Computed values of mean nearest-neighbour distance, formation energy, density and band gap for crystals that contain scandium

My calculations with PBE+D3(BJ) in GPAW gave the mean nearest-neighbour distance, formation energy, density and band gap of the 8 crystals that contain scandium shown in the table. Calculations like these do not show whether all of these crystals can actually be made, and some of them exist only on paper.

<table>
<tr><th>crystal</th><th>structure</th><th>mean nearest-neighbour distance (Å)</th><th>formation energy (eV/atom)</th><th>density (g/cm³)</th><th>band gap (eV)</th></tr>
<tr><td>ScTaTe2Se2</td><td>P3m1</td><td>2.699</td><td>-0.780</td><td>7.1</td><td>0.0</td></tr>
<tr><td>ScSb3Te5Se</td><td>Pm</td><td>2.877</td><td>-0.432</td><td>6.3</td><td>0.4</td></tr>
<tr><td>Sc2Bi2Te3S3</td><td>Cm</td><td>2.718</td><td>-0.928</td><td>6.1</td><td>0.8</td></tr>
<tr><td>ScSbTeSe2</td><td>R3m</td><td>2.787</td><td>-0.818</td><td>5.8</td><td>0.5</td></tr>
<tr><td>ScPTe2Se2</td><td>P-6m2</td><td>2.733</td><td>-0.454</td><td>5.7</td><td>0.0</td></tr>
<tr><td>ScCuI2F2</td><td>P4mm</td><td>2.337</td><td>-2.039</td><td>5.2</td><td>0.2</td></tr>
<tr><td>ScSe</td><td>wurtzite</td><td>2.589</td><td>-1.179</td><td>4.0</td><td>0.0</td></tr>
<tr><td>LuScCl6</td><td>R3</td><td>2.505</td><td>-2.322</td><td>3.3</td><td>3.9</td></tr>
</table>

I found the highest formation energy for ScSb3Te5Se, at -0.432 eV/atom, while the lowest belongs to LuScCl6, at -2.322 eV/atom. Crystals with a higher formation energy mostly have a larger mean nearest-neighbour distance as well, though this is a tendency and not a strict rule. For ScTaTe2Se2 and Sc2Bi2Te3S3, the relation is reversed. The formation energy of ScTaTe2Se2 is higher (-0.780 eV/atom against -0.928 eV/atom), but its mean nearest-neighbour distance is smaller (2.699 Å against 2.718 Å). Averaged over the 5 crystals that contain tellurium, the formation energy is -0.682 eV/atom. For the remaining crystals the average is -1.847 eV/atom.